The values below are calculated, not measured. They give the volume per atom, maximum zone-centre phonon frequency without LO shift and band gap of 6 crystals with the rock-salt structure, from PBE+D3(BJ) runs in GPAW. The mean atomic mass is not a calculated result. It follows from the formula. PBE+D3(BJ) usually gives band gaps that are smaller than the measured values.

\begin{tabular}{lrrrr}
\hline
crystal & volume per atom (Å³) & max. phonon at Γ, no LO shift (cm⁻¹) & band gap (eV) & mean atomic mass (u) \\
\hline
SnSb & 28.16 & 89 & 0.000 & 120.2 \\
LiI & 25.21 & 167 & 4.361 & 66.9 \\
SnP & 20.94 & 141 & 0.000 & 74.8 \\
LiBr & 19.52 & 190 & 5.226 & 43.4 \\
LiCl & 15.94 & 225 & 6.664 & 21.2 \\
SiC & 8.16 & 432 & 0.000 & 20.0 \\
\hline
\end{tabular}

Crystals with a larger volume per atom mostly have a lower maximum zone-centre phonon frequency without LO shift. There are exceptions. SnP and LiI are a counterexample. With 25.21 Å³ against 20.94 Å³, LiI has the larger volume per atom. But its maximum zone-centre phonon frequency without LO shift is higher: 167 cm⁻¹, against 141 cm⁻¹ for SnP. The volume per atom increases steadily along LiCl 15.94 Å³, LiBr 19.52 Å³, LiI 25.21 Å³. Here one element goes down a group of the periodic table. The volume per atom ranges from 8.16 Å³ for SiC to 28.16 Å³ for SnSb.